# Results for crystals of space group Cm: band gaps

The table lists the band gaps of 10 crystals of space group Cm, calculated with HSE03 in VASP 6.6.1. A relaxation with PBEsol precedes these calculations and supplies the crystal structures. The calculations do not produce the mean atomic mass. It comes directly from the chemical formula.

```
crystal,mean atomic mass (u),band gap (eV)
Sc2TiSiO7,25.3,5.62
Hf2TiSnO8,54.3,4.38
Al3InN4,31.5,3.26
ZnSiO3,28.3,2.46
Cu4I3Cl,83.8,2.10
ScAl2In3N6,44.0,2.04
MgZnHgTe3,112.2,1.28
Si2Ge2Sn,64.0,0.64
Ge2TeS,76.2,0.63
AlGaIn2Sb4,101.7,0.53
```

Of all entries, Sc2TiSiO7 reaches the largest band gap (5.62 eV), while AlGaIn2Sb4 shows the smallest (0.53 eV). The table shows a tendency for the mean atomic mass to decrease as the band gap increases.

Counter to this tendency, the mean atomic mass of Hf2TiSnO8 (54.3 u) is higher than that of ZnSiO3 (28.3 u), even though the band gap of Hf2TiSnO8 is larger (4.38 eV vs 2.46 eV). Likewise, Cu4I3Cl reaches a larger band gap than Si2Ge2Sn, 2.10 eV compared with 0.64 eV, while its mean atomic mass is higher, with 83.8 u for Cu4I3Cl and 64.0 u for Si2Ge2Sn. The 3 crystals that contain oxygen have a mean band gap of 4.15 eV, the others a mean of 1.50 eV.